Results for crystals that contain silicon: bulk modulus, formation energy and shear modulus

Calculated bulk modulus, formation energy and shear modulus for 6 crystals that contain silicon are given in the table. The calculations used PBEsol as implemented in GPAW.

| crystal | structure | bulk modulus (GPa) | formation energy (eV/atom) | shear modulus (GPa) |
|---|---|---|---|---|
| SiGe2C5 | I-42m | 239.6 | 0.446 | 193.6 |
| MoSiC2 | R3m | 223.6 | 0.296 | 96.6 |
| Si2GeSnC2 | Imm2 | 120.7 | 0.214 | 68.7 |
| TiMo2SiC4 | P3m1 | 207.9 | 0.194 | 58.0 |
| Si3Sn | P3m1 | 74.0 | 0.134 | 42.6 |
| YInSi2O7 | C2 | 146.3 | -2.772 | 58.2 |

The formation energy ranges from -2.772 eV/atom for YInSi2O7 to 0.446 eV/atom for SiGe2C5. On the whole, the shear modulus follows the formation energy: where the formation energy is higher, the shear modulus is usually higher too. This does not hold for TiMo2SiC4 and YInSi2O7. Although the formation energy of TiMo2SiC4 is higher (0.194 eV/atom compared with -2.772 eV/atom), its shear modulus is lower (58.0 GPa compared with 58.2 GPa).